### Point defects in crystals that contain sulfur: gap between filled and empty levels and outward shift of the neighbours

Calculated with PBEsol in VASP 6.6.1, the gap between filled and empty levels and outward shift of the neighbours of 12 point defects in crystals that contain sulfur are summarized in the following table.

<table>
<tr><th>crystal</th><th>crystal structure</th><th>defect</th><th>gap between filled and empty levels (eV)</th><th>mean outward shift of neighbours (Å)</th></tr>
<tr><td>CdHgSeS</td><td>R3m</td><td>Hg-on-S antisite, cell of 28 atoms</td><td>0.07</td><td>0.31</td></tr>
<tr><td>Cd3HgTe3S</td><td>P3m1</td><td>Te-on-S antisite, cell of 32 atoms</td><td>0.00</td><td>0.20</td></tr>
<tr><td>GeSnSeS</td><td>R3m</td><td>Se-on-Sn antisite, cell of 28 atoms</td><td>0.00</td><td>0.19</td></tr>
<tr><td>Cu2ZnSnS4</td><td>I-42m</td><td>Zn-on-Cu antisite, cell of 32 atoms</td><td>0.00</td><td>0.05</td></tr>
<tr><td>InCo3SnS2</td><td>R-3m</td><td>Co-on-In antisite, cell of 28 atoms</td><td>0.00</td><td>−0.03</td></tr>
<tr><td>MgSc4ZnS8</td><td>F-43m</td><td>Zn-on-Sc antisite, cell of 28 atoms</td><td>0.00</td><td>−0.03</td></tr>
<tr><td>ZnIn2S4</td><td>spinel</td><td>S vacancy, cell of 27 atoms</td><td>0.60</td><td>−0.05</td></tr>
<tr><td>Pb3SeS2</td><td>P-3m1</td><td>S-on-Se antisite, cell of 36 atoms</td><td>0.20</td><td>−0.06</td></tr>
<tr><td>Cd4SeS3</td><td>P3m1</td><td>S-on-Se antisite, cell of 32 atoms</td><td>0.77</td><td>−0.08</td></tr>
<tr><td>MgZnCd2S4</td><td>P3m1</td><td>Cd vacancy (site 1 of 2), cell of 31 atoms</td><td>0.00</td><td>−0.17</td></tr>
<tr><td>Zn6SeS5</td><td>P3m1</td><td>S vacancy (site 2 of 5), cell of 35 atoms</td><td>1.53</td><td>−0.26</td></tr>
<tr><td>ZnS</td><td>zinc blende</td><td>S vacancy, cell of 31 atoms</td><td>2.26</td><td>−0.33</td></tr>
</table>

At 0.31 Å, the outward shift of the neighbours of the Hg-on-S antisite in CdHgSeS is the largest in the table. That of the S vacancy in ZnS, −0.33 Å, is the smallest. Crystals with a larger gap between filled and empty levels tend to have a smaller outward shift of the neighbours. One departure from this trend involves the Hg-on-S antisite in CdHgSeS and the Co-on-In antisite in InCo3SnS2: although the gap between filled and empty levels of the Hg-on-S antisite in CdHgSeS is larger (0.07 eV versus 0.00 eV), its outward shift of the neighbours, 0.31 Å, is larger than that of the Co-on-In antisite in InCo3SnS2, −0.03 Å. Averaged over the 6 crystals that contain zinc, the outward shift of the neighbours is −0.13 Å. The remaining ones average 0.09 Å.